Given below: work function, mean nearest-neighbour distance and surface energy of 19 films with (11-20) faces that contain nitrogen. All values were calculated with PBEsol, using Quantum ESPRESSO.

| crystal | crystal structure | film | work function (eV) | mean nearest-neighbour distance (Å) | surface energy (J/m²) |
|---|---|---|---|---|---|
| CrN(11-20) | P6_3/mmc | 4.0 Å | 4.4 | 1.8845 | 2.9 |
| HfMoN2(11-20) | P-6m2 | 4.5 Å | 3.8 | 2.0318 | 1.9 |
| WMoN(11-20) | R3m | 7.2 Å | 4.3 | 2.0406 | 3.2 |
| Zr2Ti2C3N(11-20) | R-3m | 6.3 Å | 3.2 | 2.0570 | 3.2 |
| TiNbN2(11-20) | P-6m2 | 7.3 Å | 4.0 | 2.0570 | 2.9 |
| Ti4C3N(11-20) | R-3m | 7.6 Å | 3.9 | 2.0607 | 3.7 |
| ZrTiN2(11-20) | R-3m | 9.3 Å | 2.8 | 2.0839 | 2.8 |
| ZrNb3C2N2(11-20) | P3m1 | 6.1 Å | 3.9 | 2.0875 | 3.1 |
| Nb2CN(11-20) | R-3m | 7.8 Å | 3.8 | 2.0990 | 3.0 |
| HfNbCN(11-20) | P-6m2 | 5.6 Å | 3.0 | 2.1003 | 1.8 |
| MoN(11-20) | WC type | 7.1 Å | 4.4 | 2.1015 | 2.3 |
| ZrRuN2(11-20) | R-3m | 8.2 Å | 4.0 | 2.1130 | 3.1 |
| WN(11-20) | WC type | 8.5 Å | 4.6 | 2.1222 | 2.0 |
| Ti4AlCoN2(11-20) | P-6m2 | 7.3 Å | 3.3 | 2.1288 | 2.3 |
| GaInSbN(11-20) | P3m1 | 5.8 Å | 4.7 | 2.1293 | 0.4 |
| TaN(11-20) | WC type | 10.2 Å | 4.5 | 2.1544 | 3.5 |
| HfN(11-20) | NiAs type | 9.4 Å | 4.1 | 2.1673 | 2.9 |
| Hf4C3N(11-20) | R-3m | 4.9 Å | 3.6 | 2.2287 | 3.9 |
| Ca2N(11-20) | R-3m | 8.9 Å | 2.4 | 2.2599 | 0.9 |

Sorting by surface energy gives no clear order in the mean nearest-neighbour distance. Of all entries, Ca2N(11-20) has the largest mean nearest-neighbour distance and CrN(11-20) the smallest: 2.2599 Å and 1.8845 Å.